**Point defects in crystals that contain cobalt, with calculated substitution energy, change in volume per atom and distance to the site's neighbours**

The table lists 8 point defects in crystals that contain cobalt with their substitution energy, change in volume per atom and distance to the site's neighbours. All values were calculated with MACE-MPA-0 in MACE 0.3.16.

```
crystal,crystal structure,defect,substitution energy (eV),change in volume (%),mean distance to neighbours (Å)
CoSn2,I4/mcm,"Al-doped, cell of 24 atoms",-0.2,-1.69,3.119
FeCoPd2,Pmmm,"Cu-doped, cell of 32 atoms",0.0,-0.14,2.703
V3Co2NiSi3,P3m1,"Mn-doped, cell of 36 atoms",0.0,0.14,2.364
Co4Si3Ge,R3,"Ru-doped, cell of 32 atoms",0.1,1.51,2.608
CoNi2Si6,Immm,"Zn-doped, cell of 36 atoms",0.4,0.28,2.444
Co3RhSi4,R3,"Ga-doped, cell of 32 atoms",0.5,0.73,2.633
Mn2Fe2Co,I4mm,"Cu-doped, cell of 25 atoms",0.6,0.43,2.506
CoTe2,Pnnm,"Cu-doped, cell of 24 atoms",0.6,2.03,2.691
```

The largest value of the change in volume per atom is 2.03 %, for Cu-doped CoTe2. The smallest is -1.69 %, for Al-doped CoSn2. The change in volume per atom mostly rises with the substitution energy. Crystals with a higher substitution energy usually show a larger change in volume per atom. Cu-doped Mn2Fe2Co and Ru-doped Co4Si3Ge go against this tendency. Cu-doped Mn2Fe2Co has the higher substitution energy of the two (0.6 eV against 0.1 eV). Yet its change in volume per atom is smaller (0.43 % against 1.51 %). The defects carry no charge. Atoms are exchanged with the pure elements in the energy calculation.